# Calculated maximum zone-centre phonon frequency without LO shift and density for crystals of two elements

The workflow computed maximum zone-centre phonon frequency without LO shift and density for 13 crystals of two elements. It used revPBE as the method and the unnamed code as the program. The results are collected in the following table.

| crystal | max. phonon at Γ, no LO shift (cm⁻¹) | density (g/cm³) |
|---|---|---|
| TaAu7 (Im-3m) | 130 | 17.663 |
| SnO2 (P4_2/nmc) | 672 | 6.847 |
| HfO2 (fluorite) | 555 | 10.398 |
| CaSe (rock salt) | 160 | 3.625 |
| NiRu (P4/mmm) | 221 | 10.553 |
| Ta2O5 (Cmmm) | 813 | 7.343 |
| Si3Sn (P-4m2) | 436 | 3.473 |
| HfO2 (Pbca) | 745 | 9.699 |
| TiO2 (P4_2/mnm) | 755 | 4.078 |
| CaTe (rock salt) | 141 | 4.128 |
| MgTe (NiAs type) | 293 | 4.614 |
| MoP (WC type) | 394 | 7.183 |
| HfO2 (P4_2/nmc) | 638 | 10.007 |

Knowing the maximum zone-centre phonon frequency without LO shift of a crystal in this table says little about its density.